### Table of band gap, electron affinity and mean nearest-neighbour distance for films that contain magnesium

Listed below are 8 films that contain magnesium. For each, the band gap, electron affinity and mean nearest-neighbour distance were calculated with PW91, using SIESTA.

```
crystal,crystal structure,film,band gap (eV),electron affinity (eV),mean nearest-neighbour distance (Å)
MgTe(11-20),–,"9 Å, Te at the surface",2.8,3.1,2.78
MgZnO2(11-20),P3m1,6.6 Å,2.3,3.5,1.94
MgZnTe2(100),Pmn2_1,8.9 Å,2.4,3.2,2.69
MgSe(11-20),wurtzite,10.5 Å,2.8,3.5,2.57
Mg2ZnO3(001),Immm,18.1 Å,1.5,2.6,2.10
CaMg2Bi2(0001),P-3m1,15.2 Å,0.5,2.9,3.00
MgO(001),rock salt,10.5 Å,3.8,1.3,2.13
Mg2TeSe(11-20),–,"9 Å, Se at the surface",2.7,3.3,2.62
```

MgO(001) has the largest band gap, with 3.8 eV. CaMg2Bi2(0001) has the smallest, with 0.5 eV. The mean nearest-neighbour distance varies without a clear pattern when the crystals are compared by band gap.